# Table of maximum shift of a host atom and outward shift of the neighbours for antimony vacancies

For 8 antimony vacancies, I calculated the maximum shift of a host atom and outward shift of the neighbours with PBEsol in the unnamed plane-wave code. The results are in the table below.

```
crystal     crystal structure                                                      defect  max. shift of a host atom (Å)  mean outward shift of neighbours (Å)
Al2Ga5Sb7                Imm2                  Sb vacancy (site 4 of 4), cell of 27 atoms                          1.244                                  −0.4
Al5GaSb6                   Cm                  Sb vacancy (site 6 of 6), cell of 35 atoms                          0.606                                  −0.3
Na2SrCdSb2             Pmc2_1  Sb vacancy (next to 2 Cd, 6 Na and 1 Sr), cell of 23 atoms                          0.422                                   0.0
CsMnSb                 P4/nmm                                Sb vacancy, cell of 23 atoms                          0.329                                  −0.3
Ba2LaSbO6                 R-3                                Sb vacancy, cell of 39 atoms                          0.320                                   0.2
Al3GaSbN3                   –                         Sb vacancy, sheet, cell of 31 atoms                          0.301                                   0.0
Cu2Sb                  P4/nmm                                Sb vacancy, cell of 23 atoms                          0.121                                   0.0
ZrHfSbAs               P6_3mc                                Sb vacancy, cell of 31 atoms                          0.056                                   0.0
```

The largest maximum shift of a host atom belongs to the Sb vacancy in Al2Ga5Sb7 (1.244 Å), and the smallest maximum shift of a host atom to the Sb vacancy in ZrHfSbAs (0.056 Å). The maximum shift of a host atom and the outward shift of the neighbours tend to move in opposite directions: crystals with a larger maximum shift of a host atom mostly show a smaller outward shift of the neighbours. An exception can be seen in the Sb vacancy in Ba2LaSbO6, whose maximum shift of a host atom (0.320 Å) is larger than that of the Sb vacancy in ZrHfSbAs (0.056 Å), while its outward shift of the neighbours (0.2 Å) is larger than that of the Sb vacancy in ZrHfSbAs (0.0 Å). The mean maximum shift of a host atom is 0.717 Å for the 3 crystals that contain gallium, against 0.250 Å for the rest.